For 15 crystals that contain oxygen, the table gives band gap and effective hole mass as calculated with PBE in ABINIT. The crystal structures were relaxed beforehand with another method, PBEsol. The mean atomic mass is not a result of the calculations but follows directly from the formula.

```
crystal     structure  mean atomic mass (u)  band gap (eV)  hole mass (mₑ)
PbTiO3           P4mm                 60.61          1.758            0.49
HfGeO4           Cmmm                 52.52          1.703            1.72
ScTaO4          P-4m2                 48.32          2.672            1.25
NbInO4          P-4m2                 45.29          2.063            1.60
Y3AlO6             Cm                 38.97          3.891            2.70
ZrGeO4           Cmmm                 37.98          1.429            1.76
YScO3            P3m1                 36.37          3.720            0.91
ScNbO4          P-4m2                 33.64          1.905            1.29
Na3BrO          Pm-3m                 32.97          1.987            1.42
LiNbO3            R3c                 29.57          3.520            1.89
Na6BrClO2       Fm-3m                 28.53          2.070            1.57
Sc2AlGaO6       P-6m2                 28.26          3.298            1.16
TiSiO4           Cmmm                 23.32          1.154            1.82
MgZrB2O6          R-3                 23.31          4.357            2.26
CaH12Br2O6       P321                 14.67          4.285            1.33
```

Of the crystals in the table, Y3AlO6 has the largest effective hole mass, 2.70 mₑ, and PbTiO3 the smallest effective hole mass, 0.49 mₑ. Across the table, the mean atomic mass and the effective hole mass vary without a clear connection.

With PBE, calculated band gaps usually come out smaller than measured values.